Computed values of minimum direct gaps for crystals that contain strontium

In the table that follows, 15 crystals that contain strontium are listed together with their minimum direct gaps, as calculated with LDA in VASP. The geometries had been obtained in advance by relaxation with r2SCAN. The mean atomic mass is included for comparison. It is obtained from the formula rather than from the calculations.

\begin{tabular}{lrrr}
\hline
crystal & structure & minimum direct gap (eV) & mean atomic mass (u) \\
\hline
SrZn2N2 & P-3m1 & 0.53 & 49.3 \\
Sr2SO & Pmma & 1.18 & 55.8 \\
SrTiGa2O6 & P4/mmm & 0.80 & 37.1 \\
SrCaTi2O6 & I-42m & 2.08 & 31.9 \\
SrTiBi2O6 & R32 & 0.64 & 64.9 \\
Ba2SrTi3O9 & Pm & 2.27 & 43.3 \\
Sr3Si2As4 & C2/c & 0.83 & 68.7 \\
SrZrO3 & Pnma & 3.67 & 45.4 \\
SrSc2TiO6 & R32 & 2.25 & 32.1 \\
SrTi2PbO6 & Pmm2 & 2.16 & 48.7 \\
Sr2ZrTiO6 & P4/mmm & 2.36 & 41.0 \\
BaSrZrHfO6 & F-43m & 3.32 & 59.1 \\
BaSrP2O6 & Cm & 0.85 & 38.3 \\
SrTi2PbO6 & P4/mmm & 1.93 & 48.7 \\
BaSrZrSnO6 & F-43m & 4.19 & 53.1 \\
\hline
\end{tabular}

For these crystals, knowledge of the mean atomic mass gives no clear indication of the minimum direct gap.